**Table of calculated volume per atom, shear modulus and bulk modulus: crystals of space group Cm**

The following table gives the volume per atom, shear modulus and bulk modulus of 19 crystals of space group Cm, as calculated in UPET with PET-OMat-S.

\begin{tabular}{lrrr}
\hline
crystal & volume per atom (Å³) & shear modulus (GPa) & bulk modulus (GPa) \\
\hline
Ta2W4C5N & 10.82 & 231.93 & 351.2 \\
TaNb5C2N4 & 11.89 & 153.26 & 279.0 \\
Ti3CrAlN5 & 9.18 & 148.09 & 241.8 \\
W4MoSi7Ge3 & 14.16 & 145.80 & 196.9 \\
Sc2Al2GaInN6 & 12.95 & 67.95 & 151.1 \\
TaNb3Sb2As2 & 19.65 & 73.43 & 145.3 \\
Ta2Nb2SbAs4P3 & 18.25 & 76.02 & 121.2 \\
MgZnCd2Co2O6 & 13.74 & 28.68 & 109.9 \\
GeSn2C & 22.46 & 34.80 & 66.5 \\
MnZnS2 & 21.17 & 23.47 & 62.0 \\
In4AsP3 & 27.22 & 29.40 & 54.5 \\
Al4GaSb5 & 30.19 & 28.36 & 48.6 \\
AlIn2BiAs2 & 30.45 & 21.56 & 45.0 \\
SiGe5Sn6 & 29.71 & 27.72 & 44.6 \\
Zn2CdTe3 & 31.74 & 18.11 & 39.1 \\
SiSnPb & 32.52 & 20.26 & 39.0 \\
Mg6Te5S & 32.32 & 12.75 & 36.1 \\
Mg2ZnHgTe4 & 33.82 & 14.00 & 35.4 \\
BaSr3Pb4 & 38.97 & 13.18 & 26.8 \\
\hline
\end{tabular}

At the upper end of the shear modulus values is Ta2W4C5N, with 231.93 GPa. At the lower end is Mg6Te5S, with 12.75 GPa. The shear modulus and the bulk modulus mostly move in the same direction. A crystal with a higher shear modulus usually also has a higher bulk modulus.

Comparing Ta2Nb2SbAs4P3 with Sc2Al2GaInN6 shows an exception. The shear modulus of Ta2Nb2SbAs4P3 is higher (76.02 GPa against 67.95 GPa), while its bulk modulus is lower (121.2 GPa against 151.1 GPa). A further exception appears for Al4GaSb5 and MnZnS2. Although the shear modulus of Al4GaSb5 (28.36 GPa) is higher than that of MnZnS2 (23.47 GPa), the bulk modulus of Al4GaSb5, 48.6 GPa, is lower than the 62.0 GPa found for MnZnS2. The 4 crystals that contain nitrogen have a mean shear modulus of 150.31 GPa. For the others, the mean is 37.84 GPa.